Using VASP with r2SCAN+D3(BJ), we calculated the band gap, mean nearest-neighbour distance and elastic constant C12 for 11 crystals that contain sulfur. The table shows what came out.

| crystal | band gap (eV) | mean nearest-neighbour distance (Å) | C12 (GPa) |
|---|---|---|---|
| Hg2SeS (P-4m2) | 0.0 | 2.591 | 38 |
| CdHgS2 (P-4m2) | 0.6 | 2.541 | 41 |
| AlSiPS (P3m1) | 1.2 | 2.280 | 33 |
| Mg2SeS (P-4m2) | 3.5 | 2.475 | 32 |
| Cd2SeS (P-4m2) | 1.3 | 2.569 | 38 |
| RuS2 (Pa-3) | 0.9 | 2.231 | 62 |
| CSO (R3m) | 5.1 | 1.295 | 5 |
| MoTeS (P6_3mc) | 0.6 | 2.519 | 42 |
| SnSeS (P-3m1) | 0.9 | 2.641 | 33 |
| HS (P4_12_12) | 3.9 | 1.354 | 11 |
| TaMoS4 (P-6m2) | 0.0 | 2.434 | 67 |

As a rule of thumb for this table, the elastic constant C12 is lower in crystals whose band gap is larger. The tendency does not hold everywhere. Compare RuS2 and Hg2SeS: the band gap is 0.9 eV for RuS2 and 0.0 eV for Hg2SeS, while the elastic constant C12 is 62 GPa for RuS2 and 38 GPa for Hg2SeS, so the elastic constant C12 of RuS2 is higher. The elastic constant C12 spans from 5 GPa for CSO to 67 GPa for TaMoS4.